Calculated minimum direct gap, ionisation energy and mean nearest-neighbour distance of films with (001) faces

Listed below are 11 films with (001) faces with their minimum direct gap, ionisation energy and mean nearest-neighbour distance. All values were calculated with LDA, using GPAW.

| crystal | crystal structure | film | minimum direct gap (eV) | ionisation energy (eV) | mean nearest-neighbour distance (Å) |
|---|---|---|---|---|---|
| NaF(001) | rock salt | 6.8 Å | 5.876 | 7.16 | 2.25 |
| MgSiO3(001) | Pnma | 7.1 Å | 3.479 | 6.98 | 1.80 |
| RbAgF2(001) | – | 11 Å, Ag at the surface | 2.393 | 6.76 | 2.40 |
| LiBr(001) | rock salt | 13.5 Å | 4.947 | 6.69 | 2.61 |
| RbKF2(001) | – | 11 Å, K at the surface | 5.415 | 6.48 | 2.60 |
| RbF(001) | rock salt | 16.4 Å | 5.279 | 6.07 | 2.71 |
| MgO(001) | rock salt | 8.3 Å | 3.735 | 5.53 | 2.07 |
| SrS(001) | – | 9 Å, Sr at the surface | 2.305 | 4.72 | 2.93 |
| CaO(001) | rock salt | 14.2 Å | 3.127 | 4.39 | 2.33 |
| Ba2SnO4(001) | I4/mmm | 13.2 Å | 2.759 | 4.07 | 2.23 |
| YN(001) | rock salt | 7.2 Å | 0.181 | 3.43 | 2.33 |

SrS(001) has the largest mean nearest-neighbour distance in the table, at 2.93 Å, and MgSiO3(001) the smallest, at 1.80 Å. In this set, the mean nearest-neighbour distance does not follow the ionisation energy in any clear way.